Computed density, c-axis product of resistivity and mean free path and c-axis Drude plasma energy, crystals that contain ruthenium

Below are density, c-axis product of resistivity and mean free path and c-axis Drude plasma energy of 7 crystals that contain ruthenium. All values come from r2SCAN calculations run in the unnamed code.

| crystal | structure | density (g/cm³) | c-axis product of resistivity and mean free path (×10⁻¹⁶ Ω m²) | c-axis Drude plasma energy (eV) |
|---|---|---|---|---|
| LaRu2Si2 | I4/mmm | 7.379 | 10.3 | 5.4 |
| Zr2RuN3 | P-3m1 | 8.087 | 10.6 | 5.1 |
| LuRu2Si2 | I4/mmm | 8.929 | 10.0 | 5.4 |
| TiNbRu2 | P4/mmm | 9.464 | 13.8 | 3.9 |
| Nb2CuRu | I4/mmm | 9.557 | 8.7 | 5.4 |
| RuWN | P4/nmm | 14.387 | 17.7 | 3.6 |
| Ta2AgRu | I4/mmm | 14.546 | 9.3 | 5.4 |

Ta2AgRu has the highest density (14.546 g/cm³), LaRu2Si2 the lowest (7.379 g/cm³). Knowing the density of a crystal here says little about its c-axis Drude plasma energy. TiNbRu2 (density 9.464 g/cm³, c-axis Drude plasma energy 3.9 eV) and Nb2CuRu (density 9.557 g/cm³, c-axis Drude plasma energy 5.4 eV) match in density but not in c-axis Drude plasma energy.